## Calculated density of states near the Fermi level and work function of films that contain zirconium

The table below lists the density of states near the Fermi level and work function of 10 films that contain zirconium. All values were calculated with LDA in GPAW. The crystal structures had been relaxed with PBE before these calculations.

```json
[
  {"crystal": "Zr2HfN3(001)", "crystal structure": "I4/mmm", "film": "6.9 Å", "DOS within 0.2 eV of the Fermi level (states/eV per atom)": 0.35, "work function (eV)": 2.51},
  {"crystal": "ZrTiSi4(110)", "crystal structure": "F222", "film": "6.4 Å", "DOS within 0.2 eV of the Fermi level (states/eV per atom)": 0.54, "work function (eV)": 4.20},
  {"crystal": "ZrNiP2(100)", "crystal structure": "P4/nmm", "film": "7.2 Å", "DOS within 0.2 eV of the Fermi level (states/eV per atom)": 0.66, "work function (eV)": 4.82},
  {"crystal": "ZrHfC2(110)", "crystal structure": "P4/mmm", "film": "9.4 Å", "DOS within 0.2 eV of the Fermi level (states/eV per atom)": 0.18, "work function (eV)": 4.29},
  {"crystal": "Cs2ZrAsP(100)", "crystal structure": "Immm", "film": "10.4 Å", "DOS within 0.2 eV of the Fermi level (states/eV per atom)": 0.84, "work function (eV)": 3.07},
  {"crystal": "ZrHfN2(110)", "crystal structure": "P4/mmm", "film": "9.1 Å", "DOS within 0.2 eV of the Fermi level (states/eV per atom)": 0.42, "work function (eV)": 2.56},
  {"crystal": "ZrTiSi2(100)", "crystal structure": "Pmn2_1", "film": "3.7 Å", "DOS within 0.2 eV of the Fermi level (states/eV per atom)": 0.77, "work function (eV)": 4.25},
  {"crystal": "ZrCoH3(100)", "crystal structure": "Cmcm", "film": "3.5 Å", "DOS within 0.2 eV of the Fermi level (states/eV per atom)": 0.46, "work function (eV)": 3.97},
  {"crystal": "ZrCuSiAs(100)", "crystal structure": "P4/nmm", "film": "7.3 Å", "DOS within 0.2 eV of the Fermi level (states/eV per atom)": 0.51, "work function (eV)": 4.78},
  {"crystal": "ZrNi(001)", "crystal structure": "Cmcm", "film": "10.2 Å", "DOS within 0.2 eV of the Fermi level (states/eV per atom)": 0.89, "work function (eV)": 4.16}
]
```

Knowing the work function of a crystal in this table says little about its density of states near the Fermi level.